We consider 14 point defects in crystals that contain oxygen. Their maximum gap near the Fermi level and change in volume per atom were calculated with VASP at the SG4 level and are listed below.

```
crystal   crystal structure                      defect  max. gap near the Fermi level (eV)  change in volume (%)
Ca2SiO4              I4/mmm  Ga-doped, cell of 35 atoms                                 4.4                 3.103
ZrGeO4               I4_1/a  Hf-doped, cell of 24 atoms                                 4.0                −0.485
LiNbO3                  R3c   H-doped, cell of 70 atoms                                 3.3                 0.206
SrO               rock salt  Se-doped, cell of 32 atoms                                 2.9                 4.897
Al2O3                  R-3c  Co-doped, cell of 70 atoms                                 2.8                −0.042
SrSiO3     cubic perovskite  Ge-doped, cell of 40 atoms                                 2.3                 1.562
BaTiO3                 Amm2  Lu-doped, cell of 40 atoms                                 2.1                −1.961
SrSnO3                 Imma  Ge-doped, cell of 30 atoms                                 1.7                −2.732
ZnO             zinc blende                     6.25% H                                 1.2                 0.183
PbTiO3                 P4mm  Si-doped, cell of 40 atoms                                 1.2                 1.906
ZnSnO3                  R3c  Ge-doped, cell of 40 atoms                                 1.2                −1.896
In2CdO4              spinel  Ga-doped, cell of 56 atoms                                 1.0                −1.204
Ta2O5                  Cmmm                      25% Bi                                 0.9                 4.048
Ba2In2O5               Ima2  Se-doped, cell of 36 atoms                                 0.8                 4.205
```

The largest change in volume per atom is found for Se-doped SrO and the smallest for Ge-doped SrSnO3. For this set, the maximum gap near the Fermi level and the change in volume per atom appear to be unrelated.